Calculated density and mean nearest-neighbour distance of crystals of space group P-6m2

For this entry we calculated the density and mean nearest-neighbour distance of 13 crystals of space group P-6m2, using EAM as implemented in LAMMPS. Keep in mind that the mean atomic mass is fixed by the formula and is not an output of the calculations.

\begin{tabular}{lrrr}
\hline
crystal & density (g/cm³) & mean nearest-neighbour distance (Å) & mean atomic mass (u) \\
\hline
Co3Cu & 8.837 & 2.50 & 60.09 \\
Co3Cu5 & 8.027 & 2.36 & 61.82 \\
AgAu2Pd & 15.439 & 2.81 & 152.06 \\
TaCu6W & 12.437 & 2.58 & 93.26 \\
Co2CuAg & 9.224 & 2.56 & 72.32 \\
FePd9 & 11.581 & 2.70 & 101.36 \\
ZrTi2 & 5.252 & 2.83 & 62.32 \\
PdPt5 & 19.788 & 2.74 & 180.30 \\
MgPb2 & 8.807 & 3.31 & 146.23 \\
Pd3Pt & 14.418 & 2.73 & 128.59 \\
Co6NiAg & 9.015 & 2.53 & 65.02 \\
Ag3Au & 12.685 & 2.87 & 130.15 \\
TiAu & 11.539 & 2.91 & 122.42 \\
\hline
\end{tabular}

Of all the entries, MgPb2 has the largest mean nearest-neighbour distance, at 3.31 Å, and Co3Cu5 has the smallest, at 2.36 Å. The mean atomic mass and the mean nearest-neighbour distance mostly rise together here, with a few crystals out of step. For FePd9 and ZrTi2 the rule breaks down. The mean atomic mass is 101.36 u for FePd9 and 62.32 u for ZrTi2, while the mean nearest-neighbour distance is 2.70 Å for FePd9 and 2.83 Å for ZrTi2, so the mean nearest-neighbour distance of FePd9 is smaller. PdPt5 and TiAu are another exception: PdPt5 has the higher mean atomic mass (180.30 u against 122.42 u), yet its mean nearest-neighbour distance is smaller (2.74 Å against 2.91 Å).